**Volume per atom and density for a set of crystals that contain nitrogen**

Using VASP 6.6.1 with PBEsol, we calculated the volume per atom and density of 11 crystals that contain nitrogen. Here are the numbers. The mean atomic mass needs no calculation of this kind, since the formula fixes it.

| crystal | volume per atom (Å³) | density (g/cm³) | mean atomic mass (u) |
|---|---|---|---|
| CsN (rock salt) | 23.3 | 5.23 | 73.5 |
| Y2AsN (P4/mmm) | 19.4 | 5.72 | 66.7 |
| GaIn3N4 (Cm) | 14.4 | 6.77 | 58.8 |
| Sc3AlN4 (P-43m) | 13.2 | 3.41 | 27.2 |
| Ga3InN4 (Cm) | 12.3 | 6.40 | 47.5 |
| Ga3InN4 (Pm) | 12.3 | 6.40 | 47.5 |
| TaN (I4_1md) | 10.7 | 15.20 | 97.5 |
| AlN (P6_3mc) | 10.5 | 3.25 | 20.5 |
| Mg2BeN2 (P-3m1) | 9.9 | 2.86 | 17.1 |
| SiN (NiAs type) | 8.4 | 4.15 | 21.0 |
| BN (rock salt) | 5.3 | 3.90 | 12.4 |

The largest volume per atom in the table belongs to CsN (23.3 Å³), and the smallest to BN (5.3 Å³). Broadly speaking, the crystals whose volume per atom is larger are also the ones whose mean atomic mass is higher. The trend does not hold for GaIn3N4 and TaN. The volume per atom is 14.4 Å³ for GaIn3N4 and 10.7 Å³ for TaN, while the mean atomic mass is 58.8 u for GaIn3N4, which is lower than the 97.5 u of TaN.